We calculated the densities of 11 crystals of four elements with SevenNet-0 as implemented in SevenNet, and the table that follows reports the values obtained. The mean atomic mass is included for comparison. It follows from the formula and is not an outcome of the calculations.

```
crystal      structure  density (g/cm³)  mean atomic mass (u)
AlIn4AsP4           Cm              4.4                  68.5
Y4PClO4           C2/m              4.5                  48.6
AlIn4SbP4           Cm              4.5                  73.2
Si2GeSnC2         P3m1              4.8                  45.3
AlGa3Sb2As2         Cm              4.9                  78.7
Ca3Zr3Sn2C2      P-4m2              5.2                  65.5
ZrHfTi2O8         Pmmm              5.7                  41.1
LaZnNiSi          Cmmm              6.3                  72.8
SmMn2AlAs         I4mm              7.0                  72.4
Cu5HgSbO6        P-31c              7.5                  56.6
Lu2AlBiO6         I4/m              8.8                  68.2
```

Across this table, the mean atomic mass and the density show no clear relation to each other. The 3 crystals that contain phosphorus have a mean density of 4.5 g/cm³, while the remaining crystals average 6.3 g/cm³.